This table holds the effective hole mass and band gap for 8 crystals that contain tellurium. None of it is measured: the numbers were computed with GLLB-SC, using GPAW. Keep in mind that the geometries were taken from an HSE06 relaxation done beforehand.

| crystal | hole mass (mₑ) | band gap (eV) |
|---|---|---|
| Ba5TeSe4 (I4/m) | 0.57 | 3.8 |
| Ga2Te2Se (Cc) | 0.36 | 2.2 |
| AlCuTe2 (I-42d) | 0.36 | 2.4 |
| ZnTe (wurtzite) | 0.26 | 1.9 |
| CdTe (wurtzite) | 0.24 | 1.4 |
| ZnTe (zinc blende) | 0.21 | 1.9 |
| PbTe (rock salt) | 0.14 | 1.5 |
| SnPb5Te6 (C2/m) | 0.13 | 1.0 |

Crystals with a larger band gap tend to have a larger effective hole mass as well, though this is a tendency and not a strict rule. Take ZnTe (zinc blende) (band gap 1.9 eV, effective hole mass 0.21 mₑ) and CdTe (band gap 1.4 eV, effective hole mass 0.24 mₑ). The first has the larger band gap, but its effective hole mass is smaller, which goes against the trend. The largest effective hole mass belongs to Ba5TeSe4, with 0.57 mₑ, and the smallest effective hole mass to SnPb5Te6, with 0.13 mₑ.